Computed elastic constant C11 and density of selected crystals that contain cobalt

Listed here are 14 crystals that contain cobalt with their elastic constant C11 and density. The values were calculated with PET-OMat-S, using UPET.

\begin{tabular}{lrrr}
\hline
crystal & structure & C11 (GPa) & density (g/cm³) \\
\hline
MgCo4NiO8 & F-43m & 241.9 & 5.509 \\
La2FeCoSi2 & P-4m2 & 181.2 & 6.243 \\
Zr3Co3SiGe2 & P-62m & 226.8 & 7.523 \\
CoPdSi & half-Heusler & 295.6 & 7.703 \\
Fe5Co4Pd & P4/m & 259.7 & 8.595 \\
CoGe & CsCl type & 175.7 & 8.715 \\
CoGe & P2\_13 & 220.6 & 8.745 \\
FeCo3Ni2 & P3m1 & 279.3 & 8.925 \\
In3Co2Ni & P-3m1 & 188.7 & 9.351 \\
CoAg & NiAs type & 208.2 & 9.530 \\
In2CoNiBi2 & R3m & 108.0 & 9.593 \\
Co3PbN & Pm-3m & 227.5 & 10.845 \\
Co2Pt2SnSb & R3m & 136.8 & 10.905 \\
CoPdRu2 & P4/mmm & 383.4 & 11.424 \\
\hline
\end{tabular}

No consistent connection between the density and the elastic constant C11 can be seen among these crystals.

Whether every one of these crystals can actually be made is not shown by such calculations. Some are known only on paper.